### Onset of strong absorption and mean nearest-neighbour distance of crystals of two elements, computed values

For 6 crystals of two elements, the onset of strong absorption and mean nearest-neighbour distance given here were obtained from HSE06 calculations carried out with VASP.

| crystal | structure | onset of absorption above 10 per μm (eV) | mean nearest-neighbour distance (Å) |
|---|---|---|---|
| MgP4 | P2_1/c | 2.99 | 2.2609 |
| ScN | zinc blende | 3.82 | 2.1103 |
| Ga2S3 | Cc | 4.40 | 2.2454 |
| SiC | P3m1 | 5.71 | 1.8805 |
| KO | P4_2/mnm | 6.79 | 2.0402 |
| SiN2 | Pa-3 | 7.88 | 1.5981 |

The mean nearest-neighbour distance ranges from 1.5981 Å for SiN2 up to 2.2609 Å for MgP4. In general, a larger mean nearest-neighbour distance goes along with a lower onset of strong absorption in this set. Ga2S3 and ScN go against this: Ga2S3 has the larger mean nearest-neighbour distance of the two (2.2454 Å against 2.1103 Å), yet its onset of strong absorption is higher (4.40 eV against 3.82 eV).